Crystals that contain zinc with their computed longitudinal speed of sound and mean nearest-neighbour distance

We calculated the longitudinal speed of sound and mean nearest-neighbour distance for 9 crystals that contain zinc using bond-order in LAMMPS, and the results are gathered in the table.

```
crystal     structure  longitudinal speed of sound (km/s)  mean nearest-neighbour distance (Å)
Zn2CdTe3       C222_1                                 3.6                               2.6500
ZnCdTe2         I-42d                                 3.5                               2.6672
Zn5CdTe6         P31m                                 3.7                               2.6247
ZnCdTe2           R3m                                 3.5                               2.6648
ZnCd7Te8         P3m1                                 3.2                               2.7485
ZnCd2Te3           Cm                                 3.3                               2.6907
ZnTe      zinc blende                                 3.8                               2.6105
ZnCd2Te3       Cmc2_1                                 3.4                               2.6856
Zn3CdTe4        P-43m                                 3.6                               2.6447
```

Of all entries, ZnTe has the highest longitudinal speed of sound (3.8 km/s) and ZnCd7Te8 has the lowest longitudinal speed of sound (3.2 km/s). By and large, the longitudinal speed of sound and the mean nearest-neighbour distance move in opposite directions here: where the longitudinal speed of sound is higher, the mean nearest-neighbour distance is usually smaller.